Below are 9 films with (001) faces. Their minimum direct gap, electron affinity, mean nearest-neighbour distance and surface energy come from calculations with PBEsol in VASP.

```
crystal	crystal structure	film	minimum direct gap (eV)	electron affinity (eV)	mean nearest-neighbour distance (Å)	surface energy (J/m²)
RbLiF2(001)	C2/c	11.6 Å	5.25	0.8	2.0449	0.40
KI(001)	rock salt	17.5 Å	3.94	1.8	3.4867	0.10
HfO2(001)	I4_1/amd	5.2 Å	4.07	2.0	2.0417	1.36
SrS(001)	rock salt	12.0 Å	2.34	2.2	2.9528	0.44
HfPbO3(001)	Pnma	11.6 Å	2.41	3.3	2.1044	1.20
ScTaO4(001)	P2/c	7.7 Å	2.99	3.5	1.9243	1.52
LaGaO3(001)	Pnma	11.0 Å	2.62	3.6	2.0347	1.25
PtSb2(001)	Pa-3	6.5 Å	0.30	4.5	2.5893	0.88
TiO2(001)	I4_1/amd	7.2 Å	1.88	4.7	1.9271	1.19
```

- There is a trend in the table. Crystals with a larger mean nearest-neighbour distance tend to have a lower surface energy.
- HfO2(001) and TiO2(001) go against this trend. The mean nearest-neighbour distance of HfO2(001) is larger (2.0417 Å against 1.9271 Å). But its surface energy is higher (1.36 J/m² against 1.19 J/m²).
- The largest mean nearest-neighbour distance belongs to KI(001), with 3.4867 Å. The smallest mean nearest-neighbour distance belongs to ScTaO4(001), with 1.9243 Å.